The table below lists the density and mean nearest-neighbour distance of 13 crystals that contain titanium, calculated with SCAN+rVV10 in VASP 6.6.1. Unlike the other columns, the mean atomic mass is taken from the formula rather than calculated.

```
crystal                    density (g/cm³)  mean atomic mass (u)  mean nearest-neighbour distance (Å)
Ti2TaW5 (I4/mmm)                    15.790                   149                                 2.73
TiTa2N (P4/nmm)                     12.705                   106                                 2.21
TiAg3 (P6_3/mmc)                     9.140                    93                                 2.86
TiSe5 (Cmcm)                         5.065                    74                                 2.50
Ti3Ag (P6_3/mmc)                     6.242                    63                                 2.80
TiCoSi (P-62m)                       5.942                    45                                 2.39
TiNiSi (P-62m)                       5.825                    45                                 2.40
ZrTiS6 (Pm)                          3.471                    41                                 2.29
TiS2 (Cm)                            3.210                    37                                 2.43
SrTiO3 (cubic perovskite)            5.130                    37                                 2.11
Ti4C3 (Cmmm)                         4.717                    33                                 2.11
TiN (WC type)                        5.265                    31                                 2.15
TiO2 (P4_2/mnm)                      4.265                    27                                 1.95
```

As a general tendency, a higher density goes with a higher mean atomic mass in this table. Against the tendency, TiN shows a higher density than ZrTiS6 (5.265 g/cm³ vs. 3.471 g/cm³), while its mean atomic mass is lower (31 u vs. 41 u). Volume per atom explains the result: 19.82 Å³ for ZrTiS6 against 9.76 Å³ for TiN. This more than offsets the heavier atoms of ZrTiS6 and makes it the less dense crystal. At the top of the density range sits Ti2TaW5 with 15.790 g/cm³. At the bottom is TiS2 with 3.210 g/cm³.